The table lists the distance to the site's neighbours, change in volume per atom and density of states near the Fermi level of 16 point defects in crystals that contain vanadium. All values were calculated with PBE in GPAW 26.7.0.

| crystal | crystal structure | defect | mean distance to neighbours (Å) | change in volume (%) | DOS within 0.4 eV of the Fermi level (states/eV per atom) |
|---|---|---|---|---|---|
| VWN2 | P-6m2 | 25% O | 2.346 | 9.038 | 0.394 |
| VSi5C6 | P-4m2 | 20% Sb | 2.127 | 7.970 | 0.349 |
| NbVCN | R3m | 25% Sb | 2.215 | 6.685 | 0.436 |
| VMn | CsCl type | 12.5% Mo | 2.544 | 2.979 | 0.570 |
| V3Ga | Pm-3n | 25% Hg | 2.797 | 2.558 | 1.330 |
| V2AlC | P6_3/mmc | Pb-doped, cell of 32 atoms | 2.876 | 2.197 | 0.613 |
| TaVC2 | R-3m | 25% Hf | 2.243 | 1.346 | 0.436 |
| V4AlC3 | P6_3/mmc | 16.7% B | 2.133 | 0.893 | 0.422 |
| ScVSi2S2 | P4mm | Cr-doped, cell of 24 atoms | 2.601 | 0.390 | 0.415 |
| V3Al | Pm-3n | Ga-doped, cell of 32 atoms | 2.696 | −0.142 | 1.467 |
| VAl | P4/mmm | 6.25% Ga | 2.733 | −0.164 | 0.772 |
| VB2 | P6/mmm | Mn-doped, cell of 24 atoms | 2.298 | −0.210 | 0.449 |
| ZrV2 | cubic Laves | Cr-doped, cell of 24 atoms | 2.502 | −0.503 | 1.726 |
| Sc3V3Tl2C2 | P-4m2 | 12.5% Au | 3.051 | −0.635 | 0.621 |
| VGe3 | Pm-3n | Si-doped, cell of 32 atoms | 2.924 | −0.702 | 0.632 |
| Sr2VReO6 | Fm-3m | 16.7% N | 1.872 | −0.742 | 0.374 |

- As a rule, a higher density of states near the Fermi level goes with a larger distance to the site's neighbours in this table.
- Compare Cr-doped ZrV2 with Pb-doped V2AlC. The density of states near the Fermi level is higher for Cr-doped ZrV2 (1.726 states/eV per atom against 0.613 states/eV per atom). The distance to the site's neighbours is smaller for Cr-doped ZrV2 (2.502 Å against 2.876 Å). This runs against the tendency.
- The comparison of Ga-doped V3Al with Sc3V3Tl2C2 with 12.5% Au also runs against the tendency. The density of states near the Fermi level is 1.467 states/eV per atom for Ga-doped V3Al and 0.621 states/eV per atom for Sc3V3Tl2C2 with 12.5% Au, so it is higher for Ga-doped V3Al. The distance to the site's neighbours is 2.696 Å for Ga-doped V3Al and 3.051 Å for Sc3V3Tl2C2 with 12.5% Au, so it is smaller for Ga-doped V3Al.
- The largest distance to the site's neighbours belongs to Sc3V3Tl2C2 with 12.5% Au. The smallest distance to the site's neighbours belongs to Sr2VReO6 with 16.7% N.